### Point defects in crystals that contain oxygen and their change in volume per atom, distance to the site's neighbours and maximum gap near the Fermi level

r2SCAN calculations performed in VASP provide the change in volume per atom, distance to the site's neighbours and maximum gap near the Fermi level of the 13 point defects in crystals that contain oxygen collected here.

```json
[
  {"crystal": "CsHSO4", "crystal structure": "P2_1/c", "defect": "K-doped, cell of 28 atoms", "change in volume (%)": -4.11, "mean distance to neighbours (Å)": 3.1803, "max. gap near the Fermi level (eV)": 6.3},
  {"crystal": "La2O3", "crystal structure": "P-3m1", "defect": "5.56% Si", "change in volume (%)": 4.86, "mean distance to neighbours (Å)": 2.9692, "max. gap near the Fermi level (eV)": 0.9},
  {"crystal": "SrO", "crystal structure": "rock salt", "defect": "As-doped, cell of 32 atoms", "change in volume (%)": 5.29, "mean distance to neighbours (Å)": 2.8409, "max. gap near the Fermi level (eV)": 2.4},
  {"crystal": "Mg3ZnO4", "crystal structure": "C2/m", "defect": "Au-doped, cell of 32 atoms", "change in volume (%)": 3.07, "mean distance to neighbours (Å)": 2.2880, "max. gap near the Fermi level (eV)": 1.2},
  {"crystal": "BaZn2O3", "crystal structure": "Immm", "defect": "25% In", "change in volume (%)": 7.30, "mean distance to neighbours (Å)": 2.2077, "max. gap near the Fermi level (eV)": 1.4},
  {"crystal": "MgO", "crystal structure": "rock salt", "defect": "3.7% Ga", "change in volume (%)": 1.23, "mean distance to neighbours (Å)": 2.1827, "max. gap near the Fermi level (eV)": 4.1},
  {"crystal": "CaZn3O4", "crystal structure": "R3m", "defect": "25% F", "change in volume (%)": 7.33, "mean distance to neighbours (Å)": 2.1725, "max. gap near the Fermi level (eV)": 0.8},
  {"crystal": "ZnO", "crystal structure": "rock salt", "defect": "12.5% N", "change in volume (%)": -0.14, "mean distance to neighbours (Å)": 2.1028, "max. gap near the Fermi level (eV)": 1.1},
  {"crystal": "TaNb3Al4O16", "crystal structure": "Immm", "defect": "Sc-doped, cell of 24 atoms", "change in volume (%)": 3.81, "mean distance to neighbours (Å)": 2.0956, "max. gap near the Fermi level (eV)": 2.2},
  {"crystal": "Y2TaNbO8", "crystal structure": "C2", "defect": "12.5% P", "change in volume (%)": 6.43, "mean distance to neighbours (Å)": 1.9797, "max. gap near the Fermi level (eV)": 0.8},
  {"crystal": "HfZn2SnO6", "crystal structure": "R3", "defect": "Al-doped, cell of 40 atoms", "change in volume (%)": -0.20, "mean distance to neighbours (Å)": 1.8835, "max. gap near the Fermi level (eV)": 3.0},
  {"crystal": "Cs2Al2As2O7", "crystal structure": "Imm2", "defect": "F-doped, cell of 26 atoms", "change in volume (%)": 0.44, "mean distance to neighbours (Å)": 1.8250, "max. gap near the Fermi level (eV)": 3.7},
  {"crystal": "LiNbO3", "crystal structure": "R3c", "defect": "12.5% Si", "change in volume (%)": -0.53, "mean distance to neighbours (Å)": 1.8145, "max. gap near the Fermi level (eV)": 3.3}
]
```

A larger change in volume per atom is, for most entries, accompanied by a smaller maximum gap near the Fermi level. This does not apply to every pair. As-doped SrO has a larger change in volume per atom than ZnO with 12.5% N (5.29 % and −0.14 %) and nevertheless a larger maximum gap near the Fermi level (2.4 eV and 1.1 eV).

BaZn2O3 with 25% In and La2O3 with 5.56% Si form another such case. With 7.30 %, BaZn2O3 with 25% In has a larger change in volume per atom than La2O3 with 5.56% Si with 4.86 %, but its maximum gap near the Fermi level is larger, at 1.4 eV against 0.9 eV. The mean maximum gap near the Fermi level is 1.5 eV for the 5 crystals that contain zinc and 3.0 eV for all other crystals in the table.